Using SIESTA with optB88-vdW, I calculated the band gap and mean nearest-neighbour distance of 18 crystals of space group P-43m, as listed below. The mean atomic mass was not a result of the calculations but followed from the formula.

```json
[
  {"crystal": "Mg3HgTe4", "band gap (eV)": 1.3, "mean nearest-neighbour distance (Å)": 2.82, "mean atomic mass (u)": 97.99},
  {"crystal": "Mg3CdTe4", "band gap (eV)": 1.9, "mean nearest-neighbour distance (Å)": 2.82, "mean atomic mass (u)": 86.97},
  {"crystal": "In4Sb3P", "band gap (eV)": 0.0, "mean nearest-neighbour distance (Å)": 2.74, "mean atomic mass (u)": 106.94},
  {"crystal": "Al3InSb4", "band gap (eV)": 0.8, "mean nearest-neighbour distance (Å)": 2.73, "mean atomic mass (u)": 85.35},
  {"crystal": "In4SbAs3", "band gap (eV)": 0.0, "mean nearest-neighbour distance (Å)": 2.73, "mean atomic mass (u)": 100.73},
  {"crystal": "Ag3AuCl4", "band gap (eV)": 0.9, "mean nearest-neighbour distance (Å)": 2.61, "mean atomic mass (u)": 82.80},
  {"crystal": "Zn3Sb2P4", "band gap (eV)": 0.0, "mean nearest-neighbour distance (Å)": 2.61, "mean atomic mass (u)": 62.62},
  {"crystal": "Al4Sb3P", "band gap (eV)": 0.9, "mean nearest-neighbour distance (Å)": 2.55, "mean atomic mass (u)": 63.02},
  {"crystal": "LiAg3Cl4", "band gap (eV)": 2.1, "mean nearest-neighbour distance (Å)": 2.47, "mean atomic mass (u)": 59.04},
  {"crystal": "Al3InP4", "band gap (eV)": 1.8, "mean nearest-neighbour distance (Å)": 2.43, "mean atomic mass (u)": 39.96},
  {"crystal": "VCu3Se4", "band gap (eV)": 0.8, "mean nearest-neighbour distance (Å)": 2.41, "mean atomic mass (u)": 69.68},
  {"crystal": "MgZn3S4", "band gap (eV)": 2.3, "mean nearest-neighbour distance (Å)": 2.39, "mean atomic mass (u)": 43.59},
  {"crystal": "Ga4P3N", "band gap (eV)": 0.0, "mean nearest-neighbour distance (Å)": 2.20, "mean atomic mass (u)": 48.23},
  {"crystal": "Be4Se3S", "band gap (eV)": 2.9, "mean nearest-neighbour distance (Å)": 2.18, "mean atomic mass (u)": 38.13},
  {"crystal": "Be4SeS3", "band gap (eV)": 2.8, "mean nearest-neighbour distance (Å)": 2.13, "mean atomic mass (u)": 26.40},
  {"crystal": "Ga4PN3", "band gap (eV)": 0.0, "mean nearest-neighbour distance (Å)": 2.07, "mean atomic mass (u)": 43.99},
  {"crystal": "AlIn3N4", "band gap (eV)": 0.5, "mean nearest-neighbour distance (Å)": 2.04, "mean atomic mass (u)": 53.43},
  {"crystal": "Al3InN4", "band gap (eV)": 2.6, "mean nearest-neighbour distance (Å)": 1.96, "mean atomic mass (u)": 31.47}
]
```

There was a general tendency for a larger mean nearest-neighbour distance to go with a higher mean atomic mass. One exception was Al3InP4: its mean nearest-neighbour distance was larger than that of AlIn3N4 (2.43 Å against 2.04 Å), yet its mean atomic mass was lower (39.96 u against 53.43 u).